The calculations used MS1 as implemented in VASP. They were carried out for 6 crystals of space group P6/mmm. The table gives the resulting density of states near the Fermi level and lattice parameter a.

| crystal | DOS within 0.2 eV of the Fermi level (states/eV per atom) | a (Å) |
|---|---|---|
| CoSb | 0.49 | 5.3442 |
| SrGa2Au3 | 0.41 | 5.9192 |
| CoSn | 0.40 | 5.2214 |
| SrGa2Ag3 | 0.46 | 5.7889 |
| SrGa2Pt3 | 0.26 | 5.6308 |
| CoPb | 0.50 | 5.3780 |

A crystal's density of states near the Fermi level gives no clear hint of its lattice parameter a in this set. The mean density of states near the Fermi level is 0.38 states/eV per atom for the 3 crystals that contain gallium. For the rest it is 0.46 states/eV per atom. Sorted by density of states near the Fermi level, the table starts with SrGa2Pt3 at 0.26 states/eV per atom. It ends with CoPb at 0.50 states/eV per atom.